Here you will find 11 films that contain hydrogen, each with its band gap, electron affinity and ionisation energy. None of these values are measured. They come from HSE06 calculations run in VASP. The structures used here are not relaxed with the same method. They were relaxed earlier with PBEsol.

```json
[
  {"crystal": "CaH2(110)", "crystal structure": "fluorite", "film": "5.7 Å", "band gap (eV)": 2.5, "electron affinity (eV)": 1.228, "ionisation energy (eV)": 3.709},
  {"crystal": "CuH(11-20)", "crystal structure": "wurtzite", "film": "8.5 Å", "band gap (eV)": 1.8, "electron affinity (eV)": 3.483, "ionisation energy (eV)": 5.244},
  {"crystal": "KH(110)", "crystal structure": "rock salt", "film": "4.0 Å", "band gap (eV)": 3.4, "electron affinity (eV)": 0.843, "ionisation energy (eV)": 4.197},
  {"crystal": "Mg3HF5(110)", "crystal structure": "–", "film": "10 Å, H at the surface", "band gap (eV)": 4.9, "electron affinity (eV)": 1.739, "ionisation energy (eV)": 6.644},
  {"crystal": "YbH2(001)", "crystal structure": "Pnma", "film": "9.8 Å", "band gap (eV)": 3.8, "electron affinity (eV)": 1.262, "ionisation energy (eV)": 5.034},
  {"crystal": "MgH2(100)", "crystal structure": "rutile", "film": "6.7 Å", "band gap (eV)": 4.3, "electron affinity (eV)": 2.392, "ionisation energy (eV)": 6.651},
  {"crystal": "Sr3H2F4(111)", "crystal structure": "–", "film": "10 Å, H at the surface", "band gap (eV)": 5.4, "electron affinity (eV)": 1.049, "ionisation energy (eV)": 6.441},
  {"crystal": "SrCaH4(010)", "crystal structure": "–", "film": "14 Å, H at the surface", "band gap (eV)": 3.5, "electron affinity (eV)": 0.999, "ionisation energy (eV)": 4.502},
  {"crystal": "NaAsHF5(001)", "crystal structure": "–", "film": "8 Å, H at the surface", "band gap (eV)": 7.5, "electron affinity (eV)": 2.018, "ionisation energy (eV)": 9.535},
  {"crystal": "LiTeH(110)", "crystal structure": "Pmc2_1", "film": "11.2 Å", "band gap (eV)": 3.3, "electron affinity (eV)": 2.270, "ionisation energy (eV)": 5.526},
  {"crystal": "Sr2Ca2H7F(010)", "crystal structure": "–", "film": "14 Å, F at the surface", "band gap (eV)": 3.5, "electron affinity (eV)": 0.971, "ionisation energy (eV)": 4.433}
]
```

As a rule, the ionisation energy is higher where the band gap is larger. This is a tendency, not a strict law. Compare KH(110) with CuH(11-20). Although KH(110) has the larger band gap (3.4 eV, against 1.8 eV), its ionisation energy of 4.197 eV is lower than the 5.244 eV of CuH(11-20). Likewise, the band gap of SrCaH4(010) (3.5 eV) is larger than the band gap of LiTeH(110) (3.3 eV), whereas the ionisation energy of SrCaH4(010) (4.502 eV) is lower than that of LiTeH(110) (5.526 eV). Averaging the band gap over the 4 crystals that contain fluorine gives 5.3 eV. The same average over the other crystals gives 3.2 eV. The largest band gap here is that of NaAsHF5(001), 7.5 eV, and the smallest is that of CuH(11-20), 1.8 eV.